### Calculated transverse speed of sound and lattice parameter a of crystals with the cubic perovskite structure that contain iodine

This table gives the transverse speed of sound and lattice parameter a for 7 crystals with the cubic perovskite structure that contain iodine. The values come from calculations with PBEsol, done in GPAW.

```
crystal  transverse speed of sound (km/s)  a (Å)
CsSrI3                               1.29   6.34
CsSnI3                               1.36   6.16
RbGeI3                               1.63   5.85
CsPbI3                               1.24   6.24
RbSnI3                               1.34   6.15
CsCdI3                               1.44   5.89
RbPbI3                               1.24   6.25
```

Along RbGeI3 1.63 km/s, RbSnI3 1.34 km/s, RbPbI3 1.24 km/s, one element is replaced by the next one down its group. Each step lowers the transverse speed of sound. Most crystals with a larger lattice parameter a have a lower transverse speed of sound. The rule is not strict. Compare CsSrI3 with CsPbI3. The lattice parameter a is larger for CsSrI3 (6.34 Å) than for CsPbI3 (6.24 Å). Still, the transverse speed of sound of CsSrI3 is higher, at 1.29 km/s against 1.24 km/s.